A table of surface energy and mean nearest-neighbour distance for films with (111) faces

This table lists the surface energy and mean nearest-neighbour distance of 13 films with (111) faces. All values were calculated with PET-MAD-S 1.6 in UPET.

| crystal | crystal structure | film | surface energy (J/m²) | mean nearest-neighbour distance (Å) |
|---|---|---|---|---|
| Cu2O(111) | Pn-3m | 4.9 Å | 1.02 | 1.826 |
| CoSi2(111) | fluorite | 15.3 Å | 1.50 | 2.289 |
| NiSi2(111) | fluorite | 15.6 Å | 1.27 | 2.310 |
| TaCo3(111) | Cu3Au type | 4.2 Å | 2.92 | 2.400 |
| Mo(111) | bcc | 4.5 Å | 3.26 | 2.448 |
| SrF2(111) | fluorite | 13.3 Å | 0.45 | 2.488 |
| VIr3(111) | Cu3Au type | 8.8 Å | 2.71 | 2.548 |
| Ta(111) | bcc | 4.8 Å | 3.00 | 2.588 |
| W(111) | Pm-3n | 8.4 Å | 3.86 | 2.597 |
| Nb(111) | bcc | 5.7 Å | 2.66 | 2.683 |
| ZnAl3(111) | Cu3Au type | 7.0 Å | 0.88 | 2.811 |
| In2Au(111) | antifluorite | 15.5 Å | 0.62 | 2.834 |
| Au(111) | fcc | 18.8 Å | 0.83 | 2.928 |

Which crystal has the largest mean nearest-neighbour distance? It is Au(111), at 2.928 Å. The smallest belongs to Cu2O(111), at 1.826 Å. Look at the surface energy and mean nearest-neighbour distance columns side by side. No clear trend appears in this set.